## A survey of gallium-doped crystals that contain phosphorus: computed substitution energy, change in volume per atom, distance to the site's neighbours and gap between filled and empty levels

The table below collects the substitution energy, change in volume per atom, distance to the site's neighbours and gap between filled and empty levels of 10 gallium-doped crystals that contain phosphorus, all of which were calculated at the PBEsol level with VASP 6.6.1.

| crystal | crystal structure | defect | substitution energy (eV) | change in volume (%) | mean distance to neighbours (Å) | gap between filled and empty levels (eV) |
|---|---|---|---|---|---|---|
| NiSi3P4 | Fmm2 | Ga-doped, +0.75% biaxial strain in the (110) plane, cell of 32 atoms | −0.1 | 0.21 | 2.33 | 0.000 |
| Al2In3As4P | R3m | Ga-doped, cell of 30 atoms | 0.3 | −0.01 | 2.50 | 0.326 |
| Al6As5P | Cm | Ga-doped, cell of 36 atoms | 0.3 | −0.06 | 2.44 | 1.330 |
| AlInAsP | P3m1 | Ga-doped, cell of 36 atoms | 0.3 | −0.05 | 2.45 | 0.676 |
| Al2AsP | Cm | Ga-doped, −3.6% biaxial strain in the (11-20) plane, cell of 36 atoms | 0.3 | −0.06 | 2.37 | 0.667 |
| Al4As3P | R3m | Ga-doped, +3% biaxial strain in the (0001) plane, cell of 32 atoms | 0.4 | −0.02 | 2.46 | 1.027 |
| AlP | wurtzite | Ga-doped, cell of 36 atoms | 0.4 | −0.09 | 2.36 | 1.782 |
| AlInP2 | P-4m2 | Ga-doped, cell of 32 atoms | 0.4 | −0.03 | 2.38 | 1.500 |
| Al2PN | P3m1 | Ga-doped, −0.5% biaxial strain in the (0001) plane, cell of 36 atoms | 1.2 | 0.13 | 2.12 | 0.000 |
| Zn3P2S8 | P-4n2 | Ga-doped, cell of 26 atoms | 1.6 | 2.56 | 2.46 | 0.000 |

On the whole, the gap between filled and empty levels and the change in volume per atom move in opposite directions: where the gap between filled and empty levels is larger, the change in volume per atom is usually smaller. One departure from the trend concerns Ga-doped AlInP2 and Ga-doped Al2AsP. Although the gap between filled and empty levels of Ga-doped AlInP2 is larger, at 1.500 eV compared with 0.667 eV, its change in volume per atom is larger, −0.03 % against −0.06 %.

The defects are neutral, and their energies refer to atoms exchanged with the pure elements.